**Calculated Young's modulus and longitudinal speed of sound of crystals that contain tin**

The calculations cover 18 crystals that contain tin. They were run with PET-OMat-S+D3(BJ) in UPET. The table collects the resulting Young's modulus and longitudinal speed of sound.

| crystal | structure | Young's modulus (GPa) | longitudinal speed of sound (km/s) |
|---|---|---|---|
| Ge3Sn3N8 | R3 | 137.9 | 5.566 |
| TiSi8SnC10 | R3m | 316.8 | 9.790 |
| Mg2GeSnN4 | Pc | 176.0 | 6.902 |
| K2SnBr6 | Fm-3m | 18.7 | 2.556 |
| Li2CdSnS4 | I-42m | 43.5 | 4.282 |
| SnO2 | Pbcn | 206.5 | 6.398 |
| MgSnN2 | R-3m | 289.6 | 7.157 |
| SiGeSn2 | R3m | 79.5 | 4.328 |
| Mg2SiSnN4 | Pc | 176.2 | 7.376 |
| Si3Ge2SnN8 | Pm | 198.7 | 7.453 |
| GeSnO4 | Cmmm | 244.0 | 7.082 |
| Mg3Si2SnN6 | P31m | 191.0 | 7.905 |
| SnO2 | Pa-3 | 262.3 | 6.766 |
| Li2WSnO6 | R3 | 208.6 | 6.179 |
| SiSn3C4 | P-43m | 247.0 | 6.746 |
| Cd2GeSnAsP3 | P1 | 78.2 | 4.567 |
| Cs4SnPb3Br12 | Im-3m | 22.4 | 2.673 |
| Hf2AgIrSn2 | R3m | 134.7 | 4.077 |

Of all crystals in the table, TiSi8SnC10 has the highest longitudinal speed of sound, at 9.790 km/s. The lowest longitudinal speed of sound belongs to K2SnBr6, at 2.556 km/s. A higher longitudinal speed of sound usually means a higher Young's modulus in this table. The link is a tendency, not an exact one. Mg3Si2SnN6 and SnO2 (Pa-3) do not fit the tendency. Mg3Si2SnN6 has a higher longitudinal speed of sound (7.905 km/s, against 6.766 km/s for SnO2 (Pa-3)). Its Young's modulus is lower all the same (191.0 GPa, against 262.3 GPa). We see the same break with Mg2SiSnN4 and SiSn3C4. For Mg2SiSnN4, the longitudinal speed of sound is 7.376 km/s. For SiSn3C4, it is 6.746 km/s. So Mg2SiSnN4 has the higher longitudinal speed of sound of the two. Still, its Young's modulus is lower: 176.2 GPa for Mg2SiSnN4 and 247.0 GPa for SiSn3C4. The 6 crystals that contain silicon have a mean longitudinal speed of sound of 7.266 km/s. The others have a mean of 5.350 km/s.